# Results for crystals that contain copper: net spin moments per atom

Below are calculated values for 16 crystals that contain copper. The table gives the net spin moments per atom, computed with LDA in GPAW 26.7.0. Before these calculations, the structures had been relaxed with r2SCAN. The mean atomic mass column is not computed. It is fixed by the chemical formula.

| crystal | mean atomic mass (u) | net moment per atom (μB) |
|---|---|---|
| Cu2H3ClO3 (P2_1/m) | 23.73 | 0.000 |
| Na4CuPdF8 (P-1) | 29.57 | 0.071 |
| VMnCuF6 (P4_2nm) | 31.49 | 0.778 |
| ZrCuF6 (Fm-3m) | 33.59 | 0.125 |
| KMnCuCl6 (P312) | 41.14 | 0.333 |
| Al5CoNi3Cu (P4mm) | 43.35 | 0.033 |
| Ti2Cr2CuAgS8 (Imm2) | 44.83 | 0.427 |
| TiAlCu2 (P4/mmm) | 50.49 | 0.000 |
| NiCu2SnS4 (I-4) | 54.09 | 0.121 |
| Co4Ni5Cu3 (Pmm2) | 59.99 | 0.773 |
| CoCu (NiAs type) | 61.24 | 0.754 |
| TiFeCu2Se4 (I-42m) | 68.34 | 0.000 |
| Al2Ni2Cu3Ag3 (Pm) | 68.56 | 0.001 |
| FeCu2GeSe4 (I-42m) | 71.43 | 0.000 |
| CoCu2Sn (Heusler) | 76.18 | 0.200 |
| FeCu2SnSe4 (I-42m) | 77.19 | 0.000 |

Across these crystals, the mean atomic mass says little about the net spin moment per atom. The mean net spin moment per atom is 0.440 μB for the 4 crystals that contain cobalt, and 0.155 μB for the others.